## Crystals that contain silicon: density of states near the Fermi level and volume per atom

This table covers 7 crystals that contain silicon. Its columns give the density of states near the Fermi level and volume per atom, computed with N12 using VASP. The mean atomic mass is not a calculated result. It follows directly from the formula.

| crystal | structure | DOS within 0.2 eV of the Fermi level (states/eV per atom) | volume per atom (Å³) | mean atomic mass (u) |
|---|---|---|---|---|
| Hf2NbSiC4 | P3m1 | 0.40 | 13.49 | 65.75 |
| Co3NiSi3Ge | R3 | 0.39 | 11.15 | 49.05 |
| Ti2NbSiC4 | P3m1 | 0.44 | 12.17 | 33.10 |
| Si4GeSn3 | P3m1 | 0.02 | 25.06 | 67.64 |
| TiSi | Pnma | 0.32 | 14.40 | 37.98 |
| Co3PdSi3Ge | R3 | 0.43 | 11.83 | 55.01 |
| Zr2NbSiC4 | P3m1 | 0.37 | 13.76 | 43.94 |

Put the volume per atom next to the density of states near the Fermi level. Where the volume per atom is larger, the density of states near the Fermi level is mostly lower. Ti2NbSiC4 and Co3NiSi3Ge break the pattern. The volume per atom of Ti2NbSiC4 is larger: 12.17 Å³ against 11.15 Å³. But its density of states near the Fermi level is higher: 0.44 states/eV per atom against 0.39 states/eV per atom.

Now follow one group down the periodic table: Ti2NbSiC4 0.44 states/eV per atom, Zr2NbSiC4 0.37 states/eV per atom, Hf2NbSiC4 0.40 states/eV per atom. Only one element changes. The density of states near the Fermi level does not move in one direction all the way. Ti2NbSiC4 has the highest density of states near the Fermi level here, 0.44 states/eV per atom. Si4GeSn3 has the lowest, 0.02 states/eV per atom.